## Exercise: density and minimum optical phonon frequency for a set of crystals of space group Amm2

Consider the following 15 crystals of space group Amm2. Their density and minimum optical phonon frequency were calculated using UPET at the PET-OMat-S level, and the results are given in the table.

\begin{tabular}{lrr}
\hline
crystal & density (g/cm³) & min. optical phonon at Γ (cm⁻¹) \\
\hline
Fe3Pt2Re3 & 16.885 & 90.3 \\
Cu2AuSn & 11.165 & 24.7 \\
Co9Ag & 9.181 & 121.9 \\
In3Pt3BC & 9.135 & -26.4 \\
CoPdSi & 8.198 & 72.6 \\
KHf2BiO6 & 8.094 & 44.8 \\
PbZrO3 & 7.676 & -66.1 \\
NiCuBC & 7.026 & 135.2 \\
TiTaAl4 & 5.813 & 161.1 \\
Ti3WSi8 & 5.338 & 110.0 \\
ZrFe2WO8 & 5.104 & 90.3 \\
Ca2CdPd & 4.593 & 74.3 \\
Ca2NbFeO6 & 4.208 & -38.9 \\
NaZr2FeO6 & 4.124 & -77.8 \\
Al4PN3 & 2.918 & 165.0 \\
\hline
\end{tabular}

The density does not follow the minimum optical phonon frequency in any obvious way here. Looking down the density column, the values run from 2.918 g/cm³ for Al4PN3 up to 16.885 g/cm³ for Fe3Pt2Re3. If any of the tabulated phonon frequencies is negative, we conclude that the structure is not stable in this form, since a negative value here represents an imaginary frequency.